# Calculated lattice parameter b and lattice parameter c of crystals of space group P2/m that contain ruthenium

The values of lattice parameter b and lattice parameter c in this table are calculated, not measured. They come from r2SCAN runs in GPAW for 8 crystals of space group P2/m that contain ruthenium. The mean atomic mass is not a calculated result. It follows from the formula.

```
crystal      b (Å)   c (Å)  mean atomic mass (u)
CoNiRu2Si8   3.807  7.0103                 45.37
NiIrRu2Si8   3.912  6.9405                 56.48
Al2RhRu      4.226  7.3109                 64.49
Ru3WO8       3.044  9.1923                 51.25
Ti3Ta2Ru5    3.109  6.9460                101.09
Ti3Nb2Ru5    3.097  6.9783                 83.48
NiPdIrRuSi8  3.917  7.0178                 56.92
TiTa5Ru6     4.366  7.9542                129.92
```

In this set, the lattice parameter b does not follow the lattice parameter c in any clear way.